**Volume per atom, density, minimum optical phonon frequency and maximum zone-centre phonon frequency without LO shift for crystals that contain yttrium**

This memo covers 17 crystals that contain yttrium. Their volume per atom, density, minimum optical phonon frequency and maximum zone-centre phonon frequency without LO shift were calculated with MACE 0.3.16 using MACE-MPA-0, and the results are tabulated below.

| crystal | volume per atom (Å³) | density (g/cm³) | min. optical phonon at Γ (cm⁻¹) | max. phonon at Γ, no LO shift (cm⁻¹) |
|---|---|---|---|---|
| YSc4BN6 (P4mm) | 11.720 | 4.29 | -541 | 1020 |
| KYHf2S6 (Amm2) | 24.895 | 4.52 | -67 | 406 |
| Y4P2Te3 (P-6m2) | 30.819 | 4.79 | -67 | 209 |
| Y2GaAsN4 (Pm) | 15.964 | 4.92 | -40 | 559 |
| Y2Ti4O9 (R3) | 11.358 | 5.00 | -52 | 466 |
| Y4AlN5 (C2/m) | 13.633 | 5.51 | -165 | 576 |
| KYHf2Te6 (Amm2) | 36.934 | 5.62 | -44 | 160 |
| LaYMgO4 (I4mm) | 13.104 | 5.72 | -99 | 732 |
| YScGa2N4 (Cmmm) | 11.759 | 5.81 | -257 | 645 |
| YGaO3 (R-3c) | 11.375 | 6.03 | -106 | 684 |
| Y3InN4 (I4/mmm) | 14.377 | 6.32 | 109 | 451 |
| Y3ReO8 (Cmcm) | 12.650 | 6.35 | -75 | 816 |
| YGa3N4 (Cmmm) | 11.094 | 6.62 | -163 | 633 |
| YIn3N4 (R-3m) | 13.527 | 7.51 | 74 | 495 |
| LuYInNi2 (Amm2) | 20.132 | 8.18 | 78 | 200 |
| LaYRu6Sn4 (P6/mmm) | 19.758 | 9.17 | -82 | 255 |
| YInAu2 (Heusler) | 21.630 | 11.47 | 60 | 129 |

- The highest minimum optical phonon frequency belongs to Y3InN4 (109 cm⁻¹) and the lowest to YSc4BN6 (-541 cm⁻¹).
- There is a general tendency for the minimum optical phonon frequency to be lower where the maximum zone-centre phonon frequency without LO shift is higher.
- This does not hold for every pair. Y2GaAsN4 has the higher maximum zone-centre phonon frequency without LO shift (559 cm⁻¹ against 255 cm⁻¹ for LaYRu6Sn4), yet its minimum optical phonon frequency is higher: -40 cm⁻¹ against -82 cm⁻¹.
- For the 4 entries that contain indium, the mean minimum optical phonon frequency is 80 cm⁻¹. The remaining entries have a mean of -135 cm⁻¹.

In the table of phonon frequencies, a negative value denotes an imaginary frequency. Where one appears, the structure is not stable in this form.